**Films with (111) faces: mean nearest-neighbour distance and surface energy**

The following table holds 11 films with (111) faces. For each of them the mean nearest-neighbour distance and surface energy were calculated with SevenNet-l3i5, and the program used was SevenNet 0.13.0.

| crystal | crystal structure | film | mean nearest-neighbour distance (Å) | surface energy (J/m²) |
|---|---|---|---|---|
| ThTl3(111) | Cu3Au type | 8.2 Å | 3.33 | 0.438 |
| In2Pt(111) | antifluorite | 14.9 Å | 2.79 | 0.580 |
| Mg2Si(111) | antifluorite | 3.7 Å | 2.72 | 0.607 |
| Au(111) | fcc | 9.4 Å | 2.95 | 0.727 |
| NiCu2(111) | fluorite | 19.0 Å | 2.35 | 1.069 |
| Cu(111) | fcc | 4.1 Å | 2.55 | 1.314 |
| CoSi2(111) | fluorite | 12.3 Å | 2.30 | 1.344 |
| VPt3(111) | Cu3Au type | 9.0 Å | 2.65 | 1.472 |
| Ni(111) | fcc | 18.0 Å | 2.48 | 1.935 |
| Co(111) | fcc | 4.0 Å | 2.35 | 2.244 |
| W(111) | bcc | 6.4 Å | 2.52 | 4.944 |

Of all the crystals in the table, ThTl3(111) has the largest mean nearest-neighbour distance, 3.33 Å, and CoSi2(111) the smallest, 2.30 Å. On the whole, the surface energy is lower where the mean nearest-neighbour distance is larger, although this is a tendency and not a strict rule. W(111) and CoSi2(111) go against the tendency. Although the mean nearest-neighbour distance of W(111) is larger (2.52 Å versus 2.30 Å), its surface energy is higher than that of CoSi2(111) (4.944 J/m² versus 1.344 J/m²). The mean nearest-neighbour distance hardly differs between Ni(111) (2.48 Å) and W(111) (2.52 Å). Their surface energies, however, are quite different, 1.935 J/m² against 4.944 J/m².